Below are the volume per atom, minimum direct gap and formation energy of 8 crystals that contain rubidium. All values were calculated with LDA in VASP.

```
crystal       structure  volume per atom (Å³)  minimum direct gap (eV)  formation energy (eV/atom)
RbCaHfNbO6        F-43m                 12.94                     2.44                     -3.2804
RbF           rock salt                 20.43                     5.90                     -2.8759
RbNaPb2F6        P4/mmm                 19.08                     3.27                     -2.4909
Rb4Ca3CdCl12      Im-3m                 27.92                     4.43                     -2.2266
Rb3TaO8           I-42m                 15.37                     3.48                     -1.7666
Rb2SnCl6          Fm-3m                 25.91                     2.15                     -1.6950
RbKSn2O3           R-3m                 20.81                     0.82                     -1.6942
RbMg2AsSe         I-4m2                 30.72                     0.69                     -0.7376
```

The minimum direct gap ranges from 0.69 eV for RbMg2AsSe to 5.90 eV for RbF. Crystals with a higher formation energy mostly have a smaller minimum direct gap. Rb4Ca3CdCl12 goes against this tendency: its formation energy is higher than that of RbCaHfNbO6 (-2.2266 eV/atom against -3.2804 eV/atom), yet its minimum direct gap is larger (4.43 eV against 2.44 eV).

Volumes calculated with LDA are usually slightly smaller than measured ones, which makes the densities slightly too high.